Calculations with PBE in SIESTA give the effective hole mass and minimum direct gap of the 10 crystals that contain oxygen collected in the table. Before these calculations, the structures were relaxed with r2SCAN. The mean atomic mass is not a result of the calculations. It follows directly from the chemical formula.

```
crystal,structure,hole mass (mₑ),mean atomic mass (u),minimum direct gap (eV)
CaCO3,R-3c,2.5,20,5.11
MgCdSiGeO6,R3,2.2,33,2.69
MgCdGeSnO6,R3,2.1,42,1.63
MgZrCdGeO6,R3,2.0,40,3.14
WSnO4,Pnna,1.9,61,1.24
ZrSiO4,P2_12_12,1.6,31,3.10
Sr3Hf2SnO9,P4/mmm,1.3,59,3.26
LiAg7O4,R-3m,0.5,69,0.45
InAg7O4,R-3m,0.3,78,0.79
HfSnSO2,P4/mmm,0.1,72,0.71
```

There is a tendency for mean atomic mass and minimum direct gap to run in opposite directions: a higher mean atomic mass generally comes with a smaller minimum direct gap. Compare Sr3Hf2SnO9 with MgCdSiGeO6. The mean atomic mass of Sr3Hf2SnO9 is 59 u, that of MgCdSiGeO6 33 u, and yet the minimum direct gap of Sr3Hf2SnO9 (3.26 eV) is larger than that of MgCdSiGeO6 (2.69 eV).